For 7 crystals of space group P6_3mc, the mean nearest-neighbour distance, elastic constant C33 and Debye temperature were calculated with LDA in CP2K. The values are given below.

```
crystal  mean nearest-neighbour distance (Å)  C33 (GPa)  elastic Debye temperature (K)
HgZnTe2                                 2.66       89.7                          173.6
CsSnAs                                  2.96       52.9                          188.3
CaHgSO                                  2.28      111.7                          220.2
ZnHgS2                                  2.35      133.8                          232.2
SnC                                     2.14      338.5                          513.1
RbSnAs                                  2.91       48.1                          205.6
ZnHgSe2                                 2.48      110.9                          194.9
```

Where the mean nearest-neighbour distance is larger, the elastic constant C33 is mostly lower. An exception is CsSnAs: its mean nearest-neighbour distance is larger than that of RbSnAs (2.96 Å against 2.91 Å), yet its elastic constant C33 is higher (52.9 GPa against 48.1 GPa). Of all entries, the mean nearest-neighbour distance is largest for CsSnAs, at 2.96 Å, and smallest for SnC, at 2.14 Å.